Values of band gap and ionisation energy across films with (010) faces that contain hydrogen

The table below holds the band gap and ionisation energy of 9 films with (010) faces that contain hydrogen, obtained from HSE06 calculations performed in VASP. All structures had been relaxed with PBEsol prior to these calculations.

| crystal | crystal structure | film | band gap (eV) | ionisation energy (eV) |
|---|---|---|---|---|
| CsHClF(010) | Ima2 | 3.4 Å | 6.162 | 7.535 |
| Sr2Ca2H7Br(010) | – | 14 Å, Br at the surface | 4.233 | 6.470 |
| Sr2Ca2H7Cl(010) | – | 14 Å, Cl at the surface | 4.217 | 6.098 |
| KHS(010) | P2_1/m | 12.2 Å | 4.220 | 5.660 |
| NaHO(010) | P2_1/m | 10.1 Å | 3.974 | 5.293 |
| CaH2(010) | Pnma | 5.3 Å | 3.944 | 4.916 |
| SiGe3H(010) | – | 13 Å, H-capped, H at the surface | 1.064 | 4.662 |
| SrCaH4(010) | – | 14 Å, H at the surface | 3.503 | 4.502 |
| Sr2Ca2H7F(010) | – | 14 Å, F at the surface | 3.462 | 4.433 |

The ionisation energy spans from 4.433 eV for Sr2Ca2H7F(010) to 7.535 eV for CsHClF(010). In most cases, the band gap is larger where the ionisation energy is higher. The trend does not hold for Sr2Ca2H7Cl(010) and KHS(010). Although the ionisation energy of Sr2Ca2H7Cl(010) is higher (6.098 eV versus 5.660 eV), its band gap, 4.217 eV, is smaller than that of KHS(010), 4.220 eV.